Listed below are the density, mean nearest-neighbour distance and formation energy of 10 crystals that contain caesium. The numbers come from calculations with PET-OMat-S as the method and UPET as the code.

```
crystal       structure  density (g/cm³)  mean nearest-neighbour distance (Å)  formation energy (eV/atom)
Cs2Rb2Au7Sn2        R3m              8.1                               2.9931                     -0.3881
Cs2LiBiCl6        Fm-3m              3.7                               2.8863                     -1.7793
Cs4Sn3S3           Fmm2              3.8                               2.9872                     -0.6304
CsMn2P2          I4/mmm              4.7                               2.5544                     -0.5034
CsPbBr3          I4/mcm              4.6                               3.1777                     -1.4540
Cs3BiSbI9          P3m1              4.4                               3.2925                     -1.0689
Cs2MnFeS4          Imm2              3.5                               2.5092                     -0.8907
Cs4Au7Sn2          R-3m              8.3                               3.0143                     -0.4033
Cs2MgTiBr6        P-3m1              3.9                               2.9448                     -1.6507
CsGa3             I-4m2              5.2                               2.8833                     -0.1586
```

- The formation energy spans from -1.7793 eV/atom for Cs2LiBiCl6 to -0.1586 eV/atom for CsGa3.
- Crystals with a higher density tend to have a higher formation energy as well.
- The density of CsPbBr3 is higher than that of Cs4Sn3S3, 4.6 g/cm³ compared with 3.8 g/cm³, and still its formation energy is lower: -1.4540 eV/atom for CsPbBr3, -0.6304 eV/atom for Cs4Sn3S3.
- Averaged over the 3 crystals that contain tin, the formation energy is -0.4739 eV/atom, and over the remaining ones it is -1.0722 eV/atom.